Point defects in crystals that contain cadmium and their maximum gap near the Fermi level and defect formation energy

I ran r2SCAN calculations in GPAW for 10 point defects in crystals that contain cadmium. The table gives their maximum gap near the Fermi level and defect formation energy.

```
crystal     crystal structure                                             defect  max. gap near the Fermi level (eV)  defect formation energy (eV)
CdHgSeS                   R3m                   F interstitial, cell of 29 atoms                                0.39                         -1.75
Cd2SeS                   P3m1   Se-on-S antisite (site 2 of 2), cell of 32 atoms                                1.16                          0.12
CdPb4Te4S                 R3m  Cd-on-Pb antisite (site 1 of 4), cell of 30 atoms                                0.78                          0.27
Cd5Te2SeS2                R3m                   S interstitial, cell of 31 atoms                                0.62                          0.88
ZnCd3Se4                P-43m                   H interstitial, cell of 33 atoms                                1.14                          2.11
Cd6Te2Se3S               P3m1         Te vacancy (site 1 of 2), cell of 35 atoms                                0.52                          2.47
Cd2TeSe                 P-4m2                       Te vacancy, cell of 31 atoms                                1.26                          2.68
CdHgS2                  P-4m2                       Hg vacancy, cell of 31 atoms                                0.92                          3.12
Zn2CdTe3                 P3m1        Te vacancy (next to 4 Zn), cell of 23 atoms                                1.45                          3.33
Cd2SnS3                 P-3m1                  Ar interstitial, cell of 25 atoms                                0.45                          3.70
```

Knowing the maximum gap near the Fermi level of a crystal here tells you little about its defect formation energy. The defect energies refer to exchange of atoms with the pure elements. The defects themselves are neutral.